Below you will find 12 crystals of space group P-3m1, together with their band gaps. These numbers were calculated using GPAW 26.7.0 and GLLB-SC. A separate method, PBEsol, was used to relax the crystal structures before these calculations were run. The mean atomic mass in the table is not a result of the calculations. It follows directly from the chemical formula.

| crystal | mean atomic mass (u) | band gap (eV) |
|---|---|---|
| CaCd2P2 | 65 | 1.92 |
| Mg3As2 | 45 | 2.18 |
| BaZn2P2 | 66 | 1.19 |
| YInN2 | 58 | 2.03 |
| ScAl3O6 | 22 | 7.18 |
| Al2BN3 | 18 | 4.97 |
| SrCa2F6 | 31 | 12.89 |
| ScTlMo2O8 | 47 | 5.33 |
| Al2GaN3 | 28 | 4.96 |
| SrZn2P2 | 56 | 1.51 |
| BaCd2As2 | 102 | 0.78 |
| Li2ZrN2 | 27 | 3.48 |

Broadly speaking, where the band gap is larger, the mean atomic mass is lower. Compare SrCa2F6 with Al2BN3. Although SrCa2F6 has the larger band gap of the two (12.89 eV and 4.97 eV), its mean atomic mass of 31 u is higher than the 18 u of Al2BN3. The band gap ranges from 0.78 eV for BaCd2As2 up to 12.89 eV for SrCa2F6. The 3 crystals that contain phosphorus have a mean band gap of 1.54 eV, while the rest have a mean of 4.87 eV.